For 10 crystals of space group I-4 we calculated the band gaps with PBE0, using VASP 6.6.1. The results are collected in the table below. Structural relaxation was done separately, with r2SCAN, ahead of the calculations reported here. The mean atomic mass follows from the formula, so it does not depend on the method used.

```
crystal     band gap (eV)  mean atomic mass (u)
Zr2HfTiO8             5.8                  44.7
InAsS4                3.8                  53.0
AlAsS4                3.6                  38.4
Sc2CdTe4              3.0                 101.8
Cd2SiGeP4             2.7                  56.2
MgAg2GeSe4            2.3                  78.6
AlGaAg2Te4            2.2                 102.9
TiHg2Se4              2.0                 109.3
MgAg2SnSe4            2.0                  84.3
Hg2GeSe4              2.0                 112.8
```

The table shows an inverse tendency between mean atomic mass and band gap. A higher mean atomic mass mostly comes with a smaller band gap. When Sc2CdTe4 and MgAg2GeSe4 are compared, the tendency is reversed: Sc2CdTe4 has the higher mean atomic mass, 101.8 u against 78.6 u, yet its band gap is larger, 3.0 eV against 2.3 eV. AlGaAg2Te4 and MgAg2SnSe4 form a further exception. AlGaAg2Te4 has 102.9 u for its mean atomic mass and MgAg2SnSe4 has 84.3 u, so the mean atomic mass of AlGaAg2Te4 is higher. Even so, AlGaAg2Te4 has a band gap of 2.2 eV, which is larger than the 2.0 eV of MgAg2SnSe4.